Here we look at 10 crystals that contain iron. Their formation energy and volume per atom, as listed below, are results of calculations with PBE+U, performed in VASP 6.6.1. The mean atomic mass is included for comparison. It is fixed by the formula and is not a computed result.

| crystal | structure | mean atomic mass (u) | formation energy (eV/atom) | volume per atom (Å³) |
|---|---|---|---|---|
| FeAuF3 | C2/c | 62.0 | −1.708 | 14.75 |
| EuAl6Fe6 | Immm | 49.9 | −0.274 | 14.40 |
| Cs2Fe2As2O9 | P-1 | 44.8 | −1.879 | 19.72 |
| SrYFe2O5 | I4/mmm | 40.9 | −2.592 | 13.07 |
| TiMnFe4O8 | Imm2 | 32.4 | −2.057 | 11.53 |
| Rb2Li3FeO4 | Ibam | 31.2 | −1.875 | 14.32 |
| MgCrFe4O8 | Imm2 | 30.5 | −1.898 | 11.33 |
| Na4ZnFe3F12 | Im-3m | 27.6 | −2.681 | 13.84 |
| KFeSi3O8 | P-1 | 23.6 | −2.884 | 15.17 |
| LiFePO4 | Pnma | 22.5 | −2.492 | 10.75 |

In most cases, a crystal whose formation energy is higher also has a mean atomic mass that is higher. The tendency does not hold for every pair. Compare MgCrFe4O8 and SrYFe2O5: MgCrFe4O8 has the higher formation energy (−1.898 eV/atom against −2.592 eV/atom), while its mean atomic mass is lower (30.5 u against 40.9 u).